## Crystals of three elements, computed mean nearest-neighbour distance and bulk modulus

The table lists mean nearest-neighbour distance and bulk modulus for 10 crystals of three elements, calculated with PBE in VASP.

| crystal | structure | mean nearest-neighbour distance (Å) | bulk modulus (GPa) |
|---|---|---|---|
| MgGa2O4 | R3m | 1.957 | 162.15 |
| TaSbO4 | Cmmm | 2.046 | 149.99 |
| NbSi2O6 | C222 | 1.661 | 85.92 |
| Al4As3P | Pm | 2.443 | 63.67 |
| Al2SbP | P-4m2 | 2.494 | 62.87 |
| Ga3SbAs2 | Imm2 | 2.520 | 54.64 |
| In4As3P | Pmm2 | 2.634 | 50.94 |
| CaIn2As2 | P6_3/mmc | 2.798 | 45.95 |
| Cd2HgTe3 | I-4m2 | 2.869 | 34.80 |
| Na4Cl3F | Pm-3m | 2.760 | 26.22 |

The largest mean nearest-neighbour distance in the table belongs to Cd2HgTe3 (2.869 Å), the smallest to NbSi2O6 (1.661 Å). The table shows mean nearest-neighbour distance falling as bulk modulus rises. Crystals with a higher bulk modulus mostly have a smaller mean nearest-neighbour distance. Compare MgGa2O4 and NbSi2O6: bulk modulus is 162.15 GPa and 85.92 GPa, mean nearest-neighbour distance is 1.957 Å and 1.661 Å. So MgGa2O4 has the higher bulk modulus but the larger mean nearest-neighbour distance.